Below are the formation energy and volume per atom of 10 crystals of two elements. None of these numbers are measured. They come from PBEsol calculations done in GPAW 26.7.0. The mean atomic mass in the table is not a calculated result. It follows directly from the formula.

```
crystal           formation energy (eV/atom)  mean atomic mass (u)  volume per atom (Å³)
MnFe2 (C2/m)                          -0.011                 55.54                10.497
AlMo3 (Immm)                          -0.094                 78.71                15.105
BiSb (P2/c)                            0.014                165.37                32.228
CdCu3 (Pmmm)                           0.039                 75.76                13.399
CuCl (P4/nmm)                         -0.389                 49.50                19.153
In3Co (P4_2/mnm)                      -0.078                100.85                19.982
LiBi2 (Cmcm)                          -0.200                141.63                26.768
PtAs2 (C2/c)                          -0.327                114.97                19.585
RhRu2 (Cmcm)                          -0.007                101.68                13.389
RhPb2 (I4/mcm)                        -0.109                172.44                21.627
```

At the top end of the volume per atom column sits BiSb with 32.228 Å³. At the bottom end sits MnFe2 with 10.497 Å³. In most cases, a crystal whose volume per atom is larger also has a mean atomic mass that is higher. An example that does not fit is CuCl against RhRu2: 19.153 Å³ against 13.389 Å³ in volume per atom, but 49.50 u against 101.68 u in mean atomic mass, so the mean atomic mass of CuCl is lower.